**Table of density and volume per atom for crystals of space group Fmmm**

Here we look at 11 crystals of space group Fmmm. The table shows their density and volume per atom. We calculated these values with PBE, using VASP 6.6.1.

| crystal | density (g/cm³) | volume per atom (Å³) |
|---|---|---|
| Ti2MoGe6 | 7.2 | 16.0 |
| As | 5.4 | 23.2 |
| Be2CdS | 3.9 | 17.2 |
| WSe2 | 8.3 | 22.8 |
| Cd | 8.0 | 23.4 |
| Ga | 5.8 | 20.1 |
| Ti2NbC3 | 4.9 | 12.8 |
| Rh | 11.0 | 15.5 |
| HCl | 1.5 | 20.6 |
| CsSi4Sb2 | 4.1 | 28.5 |
| TiMo2Ge6 | 7.9 | 15.7 |

The volume per atom is largest for CsSi4Sb2. Its value is 28.5 Å³. The volume per atom is smallest for Ti2NbC3. Its value is 12.8 Å³. The volume per atom does not rise or fall in any clear way with the density. For these crystals, the two seem unrelated. The density of a crystal follows from a simple formula. It equals the mean atomic mass over the volume per atom. If the mass is in u and the volume in Å³, a factor of 1.6605 converts the result to g/cm³. Look at Cd and TiMo2Ge6. They nearly share the same density: 8.0 g/cm³ against 7.9 g/cm³. But the volume per atom of Cd is 23.4 Å³, while that of TiMo2Ge6 is 15.7 Å³.

Volumes from PBE tend to be a little too large. As a result, the densities come out a little too low.